**Computed values: density and volume per atom of crystals of space group P6_3/mmc**

The table lists the density and volume per atom of 10 crystals of space group P6_3/mmc. All values were calculated with r2SCAN in the unnamed plane-wave code.

```
crystal   density (g/cm³)  volume per atom (Å³)
ScAl3C3               3.3                  11.6
CsMgBr3               4.0                  33.3
SrCuAs                5.6                  22.3
ZnO                   6.0                  11.3
BaPdSe3               6.1                  26.2
Li2AuP                6.6                  15.3
Zr2InN                7.4                  17.5
Ta2Al3Ni              9.5                  14.6
ThPd3                12.4                  18.5
Ta2GaC               13.0                  14.2
```

The volume per atom and the density are not clearly related here. The density follows from two numbers. One is the mean atomic mass in u. The other is the volume per atom in Å³. Their ratio times 1.6605 is the density in g/cm³. CsMgBr3 has the largest volume per atom in the table, at 33.3 Å³. ZnO has the smallest, at 11.3 Å³.